The values in the table are the gap between filled and empty levels and maximum atomic spin moment of 10 point defects in crystals that contain gallium, each calculated with PBE in SIESTA 5.4.2. Before these calculations, the crystal structures had been relaxed with r2SCAN.

| crystal | crystal structure | defect | gap between filled and empty levels (eV) | max. spin moment of an atom (μB) |
|---|---|---|---|---|
| AlGa3Sb4 | R3m | Ti-doped, cell of 32 atoms | 0.00 | 0.916 |
| GaInAg2Te4 | I-4 | Ti-doped, cell of 40 atoms | 0.00 | 0.870 |
| AlGaTeS2 | Imm2 | Bi-doped, cell of 30 atoms | 0.49 | 0.754 |
| Ga2O3 | C2/m | N-doped, cell of 30 atoms | 1.33 | 0.748 |
| Sc3AlGa2N6 | Cm | Ga vacancy (site 2 of 2), cell of 35 atoms | 0.05 | 0.707 |
| Sc2AlGaO6 | Cm | 12.5% Mg | 0.04 | 0.659 |
| ZnAl3GaCdO8 | R3m | F interstitial, cell of 29 atoms | 0.99 | 0.549 |
| InGaZnO4 | R3m | Ga vacancy, cell of 27 atoms | 0.00 | 0.480 |
| Ga2CdO4 | spinel | Ga vacancy, cell of 27 atoms | 0.00 | 0.447 |
| ScAlGa2In2N6 | Cm | C-doped, cell of 36 atoms | 0.00 | 0.438 |

Knowing the gap between filled and empty levels of a crystal here said little about its maximum atomic spin moment.